### Table of density of states near the Fermi level, maximum atomic spin moment and degree of spin polarisation near the Fermi level for crystals that contain chromium

The following table gives the density of states near the Fermi level, maximum atomic spin moment and degree of spin polarisation near the Fermi level for 13 crystals that contain chromium. The values are results of AM05 calculations run in VASP. Structural relaxation had been performed separately, with PBEsol, before the values reported here were computed.

```
crystal    structure  DOS within 0.2 eV of the Fermi level (states/eV per atom)  max. spin moment of an atom (μB)  degree of spin polarisation (%)
CrMo2N      P6_3/mmc                                                       1.07                               1.1                               14
NbCrSiC          R3m                                                       0.93                               0.3                               11
CrWCN          I-4m2                                                       0.66                               1.9                               21
TaCrN2            Cm                                                       0.65                               1.8                               39
CaY2CrO6         R-3                                                       0.56                               1.9                              100
CrFeTe2        P-3m1                                                       0.50                               3.0                               63
Ti2CrN3        P-3m1                                                       0.50                               2.0                               17
Nb2CrCN2        Immm                                                       0.49                               2.0                                6
Ti3CrMoN5       I4mm                                                       0.44                               2.2                                3
ZrTi3CrN5       I4mm                                                       0.37                               2.4                               10
HfTi3CrN5       I4mm                                                       0.37                               2.3                               12
HfNbCrN3        P3m1                                                       0.37                               2.2                                7
Cr2Te3           R-3                                                       0.35                               2.8                               43
```

The largest maximum atomic spin moment in the table belongs to CrFeTe2 (3.0 μB), whereas the smallest maximum atomic spin moment is found for NbCrSiC (0.3 μB). Ordering the crystals by maximum atomic spin moment shows that the density of states near the Fermi level mostly runs the other way. Those with a larger maximum atomic spin moment usually have a lower density of states near the Fermi level. Against this tendency, CrFeTe2 has a larger maximum atomic spin moment than HfNbCrN3 (3.0 μB and 2.2 μB) but a higher density of states near the Fermi level (0.50 states/eV per atom and 0.37 states/eV per atom). For the rest of the table the mean maximum atomic spin moment is 2.2 μB, whereas for the 3 crystals that contain carbon it is 1.4 μB.